The table lists net spin moment per atom and effective electron mass for 7 crystals that contain oxygen, calculated with PBE in VASP 6.6.1. Whether each of these crystals can be made is beyond what these calculations show. Some are known only on paper.

| crystal | net moment per atom (μB) | electron mass (mₑ) |
|---|---|---|
| Cr2BiAsO6 (R3) | 0.600 | 0.926 |
| V3MnAg2O8 (R3m) | 0.571 | 2.032 |
| Na2NiO2 (I4/mmm) | 0.400 | 2.574 |
| V2MnAuO7 (C2) | 0.364 | 1.066 |
| Hf11VO24 (Pmm2) | 0.028 | 3.181 |
| MnCO3 (R-3c) | 0.000 | 1.699 |
| Mn2CdO4 (Fddd) | 0.000 | 0.927 |

The net spin moment per atom does not follow the effective electron mass in any clear way here. Cr2BiAsO6 and Mn2CdO4 match in effective electron mass (0.926 mₑ against 0.927 mₑ) but not in net spin moment per atom (0.600 μB against 0.000 μB).